**Calculated electron affinity and minimum direct gap of films with (110) faces**

Calculations with PBEsol in GPAW supplied the electron affinity and minimum direct gap of the 9 films with (110) faces shown in the table. All structures had been relaxed with PBE prior to the calculations reported here.

| crystal | crystal structure | film | electron affinity (eV) | minimum direct gap (eV) |
|---|---|---|---|---|
| Li2BrCl(110) | P4/mmm | 21.4 Å | 1.4 | 5.34 |
| CaV2O6(110) | C2/m | 6.9 Å | 4.7 | 2.75 |
| ZnBeO2(110) | I-42d | 7.6 Å | 3.8 | 2.74 |
| Cs2PbCl6(110) | Fm-3m | 7.7 Å | 5.7 | 1.62 |
| SiSn(110) | zinc blende | 6.4 Å, H-capped | 3.4 | 1.42 |
| InP(110) | – | 8 Å, P at the surface | 4.1 | 1.16 |
| LiCdAs(110) | half-Heusler | 4.5 Å | 3.3 | 1.04 |
| Si(110) | diamond | 9.7 Å, H-capped | 3.7 | 0.96 |
| GaAs(110) | zinc blende | 12.2 Å | 4.0 | 0.90 |

Knowing the electron affinity of one of these crystals gives little indication of its minimum direct gap. The electron affinity ranges from 1.4 eV for Li2BrCl(110) to 5.7 eV for Cs2PbCl6(110).